A table of formation energy and band gap for crystals of space group Amm2 that contain lead

Listed here are 9 crystals of space group Amm2 that contain lead with their formation energy and band gap. These are calculated values, obtained with PBE in SIESTA, not measurements. Unlike the other columns, the mean atomic mass needs no calculation. The formula gives it.

```
crystal	formation energy (eV/atom)	mean atomic mass (u)	band gap (eV)
Au4SnPbP4	-0.0772	124	0.000
LaZrGa2Pb2	-0.3046	131	0.000
NbFePb2O6	-1.7443	66	0.000
BaZrGa2Pb2	-0.2724	130	0.000
GeSnPb14	0.2473	193	0.000
Sr2TiPbO6	-2.3921	53	0.771
YTaPb2O6	-2.3549	78	2.817
Au4GePbP4	-0.0118	119	0.000
Au4SiPbP4	0.0449	115	0.000
```

The band gap and the formation energy tend to move in opposite directions in this table. A crystal with a larger band gap will most often have a lower formation energy. A few may break the pattern. Not every pair follows the trend. For YTaPb2O6 the band gap is 2.817 eV and the formation energy is -2.3549 eV/atom. For Sr2TiPbO6 they are 0.771 eV and -2.3921 eV/atom. So YTaPb2O6 has the larger band gap, but its formation energy is higher. Compare two groups. Group one: the 3 crystals that contain oxygen, with a mean formation energy of -2.1638 eV/atom. Group two: the rest, with -0.0623 eV/atom. Now follow one group of the periodic table: Au4SiPbP4 0.0449 eV/atom, Au4GePbP4 -0.0118 eV/atom, Au4SnPbP4 -0.0772 eV/atom. Only one element changes, moving down the group. The formation energy falls at each step. Which crystal has the highest formation energy? It is GeSnPb14, at 0.2473 eV/atom. The lowest belongs to Sr2TiPbO6, at -2.3921 eV/atom.